The table below lists net spin moment per atom and work function for 6 films that contain gallium. All values were calculated with r2SCAN in VASP. Structures were not relaxed in these runs. They had been relaxed earlier with PBEsol.

<table>
<tr><th>crystal</th><th>crystal structure</th><th>film</th><th>net moment per atom (μB)</th><th>work function (eV)</th></tr>
<tr><td>GaCo3(0001)</td><td>P6_3/mmc</td><td>8.1 Å</td><td>1.19</td><td>4.87</td></tr>
<tr><td>GaFe3(0001)</td><td>P6_3/mmc</td><td>8.2 Å</td><td>1.88</td><td>4.82</td></tr>
<tr><td>MnGaCo2(110)</td><td>Heusler</td><td>6.0 Å</td><td>1.41</td><td>4.72</td></tr>
<tr><td>MgMn2GaGe2(100)</td><td>–</td><td>8 Å, Ga at the surface</td><td>0.99</td><td>4.70</td></tr>
<tr><td>MnGaNi2(100)</td><td>I4/mmm</td><td>3.7 Å</td><td>1.19</td><td>4.26</td></tr>
<tr><td>Mn2Ga5(100)</td><td>P4/mbm</td><td>13.0 Å</td><td>0.77</td><td>4.22</td></tr>
</table>

- The trend is positive. Crystals whose work function is larger usually show a larger net spin moment per atom.
- An exception: GaCo3(0001) has a larger work function than MnGaCo2(110) (4.87 eV, 4.72 eV), but a smaller net spin moment per atom (1.19 μB, 1.41 μB).
- The net spin moment per atom ranges from 0.77 μB for Mn2Ga5(100) to 1.88 μB for GaFe3(0001).